# On the volume per atom and formation energy of crystals that contain gallium

The table lists volume per atom and formation energy for 14 crystals that contain gallium, calculated with PET-MAD-S 1.6 in UPET 0.3.1.

| crystal | volume per atom (Å³) | formation energy (eV/atom) |
|---|---|---|
| Ca3Ga (Fm-3m) | 30.0 | -0.15 |
| Ga7Sb5As2 (R3m) | 27.2 | -0.27 |
| GaIn3Sb2As2 (Pmm2) | 30.1 | -0.28 |
| GaIn3N4 (P6_3mc) | 14.4 | -0.24 |
| Y5GaN6 (P3m1) | 16.3 | -1.57 |
| Al2Ga (Immm) | 16.2 | 0.05 |
| Ga3PN2 (P3m1) | 14.0 | -0.39 |
| GaInCu2S4 (I-4) | 19.9 | -0.70 |
| ScGa (CsCl type) | 18.7 | -0.62 |
| Ca4GaSb (R-3m) | 33.7 | -0.71 |
| Ga5Sb2As3 (Imm2) | 25.1 | -0.34 |
| Ga3InTe4 (I-42m) | 30.1 | -0.26 |
| GaIn3Sb2As2 (P3m1) | 30.1 | -0.28 |
| GaW4Se8 (F-43m) | 20.6 | -0.54 |

Here the volume per atom and the formation energy are not clearly related. Although Y5GaN6 and Al2Ga nearly match in volume per atom (16.3 Å³ against 16.2 Å³), their formation energies are clearly apart, -1.57 eV/atom against 0.05 eV/atom.